# Arsenic-doped crystals that contain oxygen: substitution energy and gap between filled and empty levels

The table lists the substitution energy and gap between filled and empty levels of 7 arsenic-doped crystals that contain oxygen. All values were calculated with PBEsol in VASP.

| crystal | crystal structure | defect | substitution energy (eV) | gap between filled and empty levels (eV) |
|---|---|---|---|---|
| HfSO | P2_13 | As-doped, cell of 24 atoms | 3.32 | 0.00 |
| Ba2ZrHfO6 | P4/mmm | As-doped, cell of 30 atoms | 7.75 | 0.00 |
| Mg4ZnO5 | C2/m | As-doped, cell of 30 atoms | 9.52 | 0.20 |
| ZnSnBi2O6 | R3 | As-doped, cell of 40 atoms | 0.60 | 2.98 |
| ZnGa2O4 | spinel | As-doped, cell of 28 atoms | 3.30 | 0.95 |
| KPTeH2O3 | Cm | As-doped, cell of 32 atoms | 2.52 | 1.94 |
| LaAlO3 | R-3c | As-doped, cell of 40 atoms | 10.44 | 0.04 |

Crystals with a larger gap between filled and empty levels tend to have a lower substitution energy. The trend is not strict. An example against the trend is As-doped Mg4ZnO5. Its gap between filled and empty levels of 0.20 eV exceeds the 0.00 eV of As-doped HfSO. Its substitution energy of 9.52 eV is nonetheless higher than that of As-doped HfSO, which is 3.32 eV. The defect energies refer to neutral defects. Atoms are taken from or given to the pure elements.